# Minimum direct gap, formation energy and mean nearest-neighbour distance across crystals of two elements

Here we turn to 12 crystals of two elements. Their minimum direct gap, formation energy and mean nearest-neighbour distance, as calculated with PBE+D3(BJ) in VASP 6.6.1, are listed in the table that follows.

| crystal | minimum direct gap (eV) | formation energy (eV/atom) | mean nearest-neighbour distance (Å) |
|---|---|---|---|
| ZrS2 (P4_2/nmc) | 0.876 | -1.4875 | 2.54 |
| SeS2 (C2) | 1.605 | -0.0459 | 2.13 |
| Si3N4 (Fd-3m) | 3.449 | -1.1350 | 1.80 |
| CdI2 (R3m) | 2.371 | -0.8602 | 3.00 |
| BaCl2 (Pnma) | 5.050 | -2.7205 | 3.12 |
| S3Cl2 (P2_1/c) | 1.846 | -0.2031 | 2.10 |
| ZnS (NiAs type) | 1.790 | -0.5917 | 2.53 |
| GaN (rock salt) | 2.638 | -0.1401 | 2.12 |
| WO2 (R3m) | 1.508 | -1.9035 | 2.05 |
| SiO2 (P6_222) | 5.785 | -2.8194 | 1.62 |
| ZnTe (zinc blende) | 1.283 | -0.3806 | 2.64 |
| ZnO (P4_2/mnm) | 0.775 | -1.4140 | 1.96 |

Setting the formation energy beside the minimum direct gap, we see no recognizable trend in the values of this table.